We calculated the maximum atomic spin moment and degree of spin polarisation near the Fermi level of 15 crystals of two elements. The method was PBE, and the runs were done in GPAW 26.7.0. The mean atomic mass is not a calculated result. It follows directly from the formula.

| crystal | structure | mean atomic mass (u) | max. spin moment of an atom (μB) | degree of spin polarisation (%) |
|---|---|---|---|---|
| TiCu | C2/m | 55.71 | 0.43 | 1 |
| V3Al | Pm-3n | 44.95 | 0.28 | 2 |
| V3Ga | P6_3/mmc | 55.64 | 0.34 | 3 |
| Co3Ir | P6_3/mmc | 92.25 | 1.54 | 4 |
| CoIr | Pm | 125.58 | 1.71 | 14 |
| Fe7Co | Cmmm | 56.23 | 2.49 | 24 |
| AlCo | NiAs type | 42.96 | 0.67 | 33 |
| Co3Rh | Pmm2 | 69.93 | 1.84 | 35 |
| Fe5Pt | P4/mmm | 79.05 | 2.82 | 40 |
| FePt | P4/mmm | 125.46 | 2.91 | 41 |
| FeCo | Amm2 | 57.39 | 2.71 | 60 |
| NiPd | CsCl type | 82.56 | 0.84 | 62 |
| FeCo | P2_1/m | 57.39 | 2.63 | 65 |
| Co2Cu | P2/m | 60.47 | 1.73 | 71 |
| CrTe | rock salt | 89.80 | 3.48 | 93 |

Now compare the maximum atomic spin moment with the degree of spin polarisation near the Fermi level. Crystals whose maximum atomic spin moment is larger mostly have a higher degree of spin polarisation near the Fermi level too. This is a tendency, not a strict rule. Not every pair follows this. For Fe7Co, the maximum atomic spin moment is 2.49 μB, above the 0.84 μB of NiPd. But the degree of spin polarisation near the Fermi level of Fe7Co is 24 %, which is lower than the 62 % of NiPd.

The same thing happens with Fe5Pt and Co2Cu. Fe5Pt has a maximum atomic spin moment of 2.82 μB, and Co2Cu has 1.73 μB. That gives Fe5Pt the larger maximum atomic spin moment. But in degree of spin polarisation near the Fermi level it is 40 % against 71 %, so Fe5Pt's degree of spin polarisation near the Fermi level is lower. CrTe has the highest degree of spin polarisation near the Fermi level here, 93 %. TiCu has the lowest, 1 %.